For 7 sheets that contain selenium, the band gap and effective electron mass were calculated with PBEsol. The calculations were run in GPAW 26.7.0, and the results are collected in the table. The calculations were done on structures that had previously been relaxed with LDA.

\begin{tabular}{lrr}
\hline
crystal & band gap (eV) & electron mass (mₑ) \\
\hline
Sb2Se3 & 0.8 & 0.13 \\
Sc3BiTe2Se2S2 & 0.5 & 0.46 \\
Bi2TeSeS & 1.0 & 0.10 \\
Bi2Se3 & 1.1 & 0.15 \\
As2Se3 & 0.8 & 0.11 \\
In2Se3 & 1.3 & 0.19 \\
ScBi3Te2Se2S2 & 1.2 & 0.17 \\
\hline
\end{tabular}

Among the listed crystals, the band gap is largest for In2Se3, at 1.3 eV, and smallest for Sc3BiTe2Se2S2, at 0.5 eV. When the band gap and the effective electron mass are compared across the table, no consistent relation is found.